# Calculated density and lattice parameter c of crystals of space group Pc that contain phosphorus

The data cover 8 crystals of space group Pc that contain phosphorus. Their density and lattice parameter c were computed in VASP at the r2SCAN level.

| crystal | density (g/cm³) | c (Å) |
|---|---|---|
| MgAs3P | 4.14 | 7.9319 |
| Cu3PS4 | 4.07 | 6.7321 |
| TaNbAsP | 9.47 | 6.2582 |
| Nb2AsP | 7.23 | 6.2764 |
| In4Sb2AsP | 5.40 | 7.6862 |
| Zn2SiGeP4 | 3.80 | 9.8507 |
| Cd2GeSnAsP3 | 4.87 | 8.2645 |
| TaNbP2 | 8.80 | 6.1785 |

The density and the lattice parameter c tend to move in opposite directions. Where the density is higher, the lattice parameter c is mostly smaller. Cd2GeSnAsP3 and Cu3PS4 go against this tendency. Cd2GeSnAsP3 has the higher density of the two (4.87 g/cm³ against 4.07 g/cm³). Yet its lattice parameter c is larger (8.2645 Å against 6.7321 Å). The 3 crystals that contain niobium have a mean lattice parameter c of 6.2377 Å. The other crystals have a mean of 8.0931 Å.